Calculated mean nearest-neighbour distance and surface energy for films that contain nitrogen

The table lists mean nearest-neighbour distance and surface energy for 18 films that contain nitrogen, calculated with PET-OMat-S in UPET 0.3.1.

| crystal | crystal structure | film | mean nearest-neighbour distance (Å) | surface energy (J/m²) |
|---|---|---|---|---|
| Al2PN(11-20) | R3m | 7.0 Å | 1.98 | 0.5 |
| Li3N(10-10) | P6/mmm | 12.5 Å | 2.02 | 0.5 |
| Mg3BN3(110) | P4/mmm | 10.9 Å | 1.76 | 0.7 |
| ScAlGaN3(110) | I4mm | 8.6 Å | 2.04 | 0.8 |
| Ti2VN3(001) | I4/mmm | 6.3 Å | 2.04 | 0.9 |
| TiCrN2(110) | P4/mmm | 6.3 Å | 2.06 | 0.9 |
| ZnSiN2(11-20) | R3m | 9.3 Å | 1.77 | 1.0 |
| CaHfPN(11-20) | R3m | 5.3 Å | 2.25 | 1.0 |
| TiN(001) | rock salt | 12.7 Å | 2.08 | 1.1 |
| ZrHfN2(110) | P4/mmm | 9.0 Å | 2.21 | 1.1 |
| HfN(001) | rock salt | 11.3 Å | 2.23 | 1.2 |
| GaN(11-20) | R-3m | 9.4 Å | 1.71 | 1.4 |
| Ta3N5(001) | Cmcm | 10.2 Å | 1.96 | 1.6 |
| ScAl2Ga3N6(10-10) | P31m | 9.8 Å | 1.89 | 1.9 |
| MgSiN2(10-10) | R-3m | 4.1 Å | 1.84 | 2.3 |
| AlN(110) | zinc blende | 18.5 Å | 1.88 | 2.3 |
| Ti3CN2(001) | Immm | 9.1 Å | 2.07 | 2.5 |
| Al5InN6(010) | C2/m | 13.3 Å | 1.99 | 3.1 |

Al2PN(11-20): mean nearest-neighbour distance 1.98 Å, surface energy 0.5 J/m². Al5InN6(010): mean nearest-neighbour distance 1.99 Å, surface energy 3.1 J/m². Close in mean nearest-neighbour distance, far apart in surface energy. The mean nearest-neighbour distance and the surface energy do not follow each other in any clear way here.